All 6 point defects in crystals that contain oxygen in the table were run through Quantum ESPRESSO with PBE to obtain their maximum shift of a host atom and gap between filled and empty levels.

| crystal | crystal structure | defect | max. shift of a host atom (Å) | gap between filled and empty levels (eV) |
|---|---|---|---|---|
| Bi2SeO2 | I4/mmm | Bi-on-Se antisite, cell of 25 atoms | 0.0 | 0.000 |
| SrTiO3 | cubic perovskite | Ti-on-Sr antisite, cell of 40 atoms | 0.0 | 0.000 |
| Ti2MnNiO6 | R3 | Mn vacancy, cell of 39 atoms | 0.2 | 0.000 |
| Li5VP2O9 | I4/mcm | Li-on-P antisite, cell of 34 atoms | 0.6 | 0.331 |
| La3YO6 | Pm | La vacancy (site 1 of 3), cell of 29 atoms | 1.1 | 0.034 |
| Al2O3 | R3m | Al interstitial, cell of 36 atoms | 2.1 | 0.678 |

Crystals with a larger maximum shift of a host atom tend to have a larger gap between filled and empty levels as well, though not in every case. An exception is the La vacancy in La3YO6 against the Li-on-P antisite in Li5VP2O9. Its maximum shift of a host atom is larger (1.1 Å against 0.6 Å), yet its gap between filled and empty levels is smaller (0.034 eV against 0.331 eV).